**Table of maximum atomic spin moment, work function, density of states near the Fermi level and surface energy for films that contain caesium**

For 6 films that contain caesium, the table gives the maximum atomic spin moment, work function, density of states near the Fermi level and surface energy, all calculated in GPAW 26.7.0 at the PBEsol level.

| crystal | crystal structure | film | max. spin moment of an atom (μB) | work function (eV) | DOS within 0.2 eV of the Fermi level (states/eV per atom) | surface energy (J/m²) |
|---|---|---|---|---|---|---|
| Cs2IrCl6(111) | Fm-3m | 17.5 Å | 0.587 | 5.62 | 0.761 | 0.08 |
| CsFe2As2(101) | I4/mmm | 3.6 Å | 2.063 | 4.06 | 0.696 | 0.92 |
| CsMn2P2(101) | I4/mmm | 7.3 Å | 2.869 | 3.81 | 0.434 | 0.98 |
| CsCoCuS2(100) | I-4m2 | 5.7 Å | 1.942 | 3.57 | 0.552 | 0.42 |
| CsFe2SiAs(100) | I4mm | 5.5 Å | 2.208 | 2.72 | 0.474 | 0.88 |
| CsMnP(100) | P4/nmm | 9.5 Å | 2.527 | 2.19 | 0.656 | 0.58 |

On the whole, a higher surface energy goes along with a larger maximum atomic spin moment in this table. Not every pair fits. The surface energy of CsFe2As2(101) is higher than that of CsMnP(100) (0.92 J/m² against 0.58 J/m²), and still the maximum atomic spin moment of CsFe2As2(101) is smaller (2.063 μB against 2.527 μB).